# Crystals of space group Pmm2 that contain arsenic and their calculated volume per atom, density of states near the Fermi level, formation energy and density

This table gathers calculated values of the volume per atom, density of states near the Fermi level, formation energy and density for 9 crystals of space group Pmm2 that contain arsenic. All of them come from PBEsol calculations run in VASP 6.6.1.

| crystal | volume per atom (Å³) | DOS within 0.2 eV of the Fermi level (states/eV per atom) | formation energy (eV/atom) | density (g/cm³) |
|---|---|---|---|---|
| AlCd3Pt3As | 16.97 | 0.279 | -0.3246 | 12.5 |
| MnCoAs | 12.36 | 0.637 | -0.1857 | 8.5 |
| Nb4AsP3 | 15.93 | 0.144 | -1.0106 | 7.0 |
| GaIn3Bi3As | 33.75 | 0.124 | 0.0289 | 6.9 |
| GaSb3As3P | 23.45 | 0.234 | 0.0101 | 6.1 |
| GaSbAsN | 19.11 | 0.245 | 0.1860 | 6.1 |
| In4SbAs2N | 25.81 | 0.171 | 0.0481 | 6.0 |
| AlGaB2As4 | 18.30 | 0.307 | 0.4465 | 4.7 |
| AlBSbAs | 20.61 | 0.074 | 0.1902 | 4.7 |

Looking at the formation energy column, AlGaB2As4 stands at the top with 0.4465 eV/atom, whereas Nb4AsP3, at -1.0106 eV/atom, has the lowest formation energy of the table. In general, a higher density goes along with a lower formation energy in these crystals, with some exceptions. The comparison between AlCd3Pt3As and Nb4AsP3 departs from this pattern, since AlCd3Pt3As has the higher density, 12.5 g/cm³ against 7.0 g/cm³, while its formation energy is higher, -0.3246 eV/atom against -1.0106 eV/atom. The 4 crystals that contain gallium have a mean formation energy of 0.1679 eV/atom, while the remaining crystals average -0.2565 eV/atom.